## Densities in crystals that contain nitrogen

Below you find the densities of 13 crystals that contain nitrogen. None of these values were measured. They were calculated with PBE in the unnamed plane-wave code. The mean atomic mass was not computed by the program. It is simply worked out from the formula.

| crystal | mean atomic mass (u) | density (g/cm³) |
|---|---|---|
| Ca3MgN2 (R32) | 28.76 | 2.42 |
| AlN (Imm2) | 20.49 | 3.03 |
| ZrZn4N (P6/mmm) | 61.13 | 3.46 |
| BN (I-4m2) | 12.41 | 3.46 |
| Mg3ZrN3 (P-62m) | 29.45 | 3.66 |
| CaGe2N3 (Cmc2_1) | 37.89 | 4.51 |
| La2AlN2 (I4/mmm) | 66.56 | 6.06 |
| LaNbN3 (R3c) | 54.77 | 6.65 |
| HfN (P6/mmm) | 96.25 | 7.89 |
| RhN (zinc blende) | 58.46 | 7.98 |
| Rh3N (Cu3Au type) | 80.68 | 10.41 |
| Hf3Ti2N5 (R-3m) | 70.12 | 10.63 |
| Hf2TaN4 (I4/mmm) | 84.85 | 11.19 |

Let us start with the density. Hf2TaN4 has the highest density in the table, at 11.19 g/cm³. Ca3MgN2 has the lowest, at 2.42 g/cm³. A pattern appears when we sort by mean atomic mass. As the mean atomic mass becomes higher, the density mostly becomes higher. Some crystals may break the pattern. Be careful with this trend. For HfN, the mean atomic mass is 96.25 u and the density is 7.89 g/cm³. For Hf3Ti2N5, the mean atomic mass is 70.12 u and the density is 10.63 g/cm³. Here the higher mean atomic mass comes with a density that is lower. Compare HfN with Hf3Ti2N5. The crystal HfN has heavier atoms. Yet HfN is less dense. This is because its atoms take up more room, at 20.3 Å³ compared with 10.9 Å³. Since density is mean atomic mass divided by volume per atom, this fully explains the result. Let us compare averages. The 3 crystals that contain hafnium have a mean density of 9.90 g/cm³. The rest have a mean density of 5.16 g/cm³.